Point defects in crystals that contain silicon: substitution energy and distance to the site's neighbours

This brief covers 12 point defects in crystals that contain silicon. For each, it gives substitution energy and distance to the site's neighbours. The values come from SevenNet-l3i5 calculations run in SevenNet.

| crystal | crystal structure | defect | substitution energy (eV) | mean distance to neighbours (Å) |
|---|---|---|---|---|
| HfTi7Si8 | Pm | Nb-doped, cell of 32 atoms | 0.361 | 2.658 |
| Co2NiRuSi8 | P4/mmm | Zn-doped, cell of 24 atoms | 2.141 | 2.540 |
| TiSiC2 | P3m1 | B-doped, cell of 36 atoms | 2.192 | 1.814 |
| Ni2Si3 | P6_3/mmc | Co-doped, cell of 30 atoms | −0.223 | 2.338 |
| CoNi3Si8 | Pm-3m | Bi-doped, cell of 24 atoms | 2.597 | 2.540 |
| HfNi2Si2 | I4/mmm | Pt-doped, cell of 25 atoms | −0.068 | 2.379 |
| SiO2 | P4_2/mnm | F-doped, cell of 24 atoms | 1.171 | 1.959 |
| SiGe3 | R3m | As-doped, cell of 28 atoms | 0.241 | 2.533 |
| Si3Ge7 | R3m | Sb-doped, cell of 30 atoms | 0.573 | 2.656 |
| CoNiSi4 | R-3m | Cu-doped, cell of 24 atoms | 1.904 | 2.426 |
| ZnAg2SiO4 | Pc | Hg-doped, cell of 32 atoms | 2.718 | 2.269 |
| W3MoSi8 | Pmmm | In-doped, cell of 24 atoms | 2.812 | 2.722 |

The substitution energy spans from −0.223 eV for Co-doped Ni2Si3 to 2.812 eV for In-doped W3MoSi8. Knowing the distance to the site's neighbours of a crystal here says little about its substitution energy. Of the crystals listed, 3 contain cobalt. On average, their substitution energy is 2.214 eV. For the others it is 1.086 eV. Bi-doped CoNi3Si8 and As-doped SiGe3 have nearly the same distance to the site's neighbours: 2.540 Å and 2.533 Å. Their substitution energies differ clearly: 2.597 eV and 0.241 eV. The defects are neutral. Their energies refer to atoms exchanged with the pure elements.